### A table of density of states near the Fermi level and work function for films with (001) faces

What follows is a table of 6 films with (001) faces together with their density of states near the Fermi level and work function. The values are not measured but calculated, using RPBE as implemented in VASP 6.6.1. It should be said that the structures were not relaxed in these calculations but had been relaxed beforehand with LDA.

| crystal | crystal structure | film | DOS within 0.2 eV of the Fermi level (states/eV per atom) | work function (eV) |
|---|---|---|---|---|
| CoNi2CuPt2(001) | – | 12 Å, Co at the surface | 1.208 | 5.083 |
| Al2CoRu(001) | P2_1 | 4.7 Å | 1.137 | 4.224 |
| MnGe(001) | P2_13 | 6.9 Å | 0.686 | 4.161 |
| Ti2N(001) | I4_1/amd | 4.4 Å | 0.554 | 3.085 |
| PdSe2(001) | Pa-3 | 12.2 Å | 0.454 | 4.662 |
| PdSi(001) | Pnma | 12.1 Å | 0.422 | 4.467 |

The densities of states near the Fermi level range from 0.422 states/eV per atom for PdSi(001) up to 1.208 states/eV per atom for CoNi2CuPt2(001). As far as this set of crystals is concerned, the density of states near the Fermi level gives no clear indication of the work function.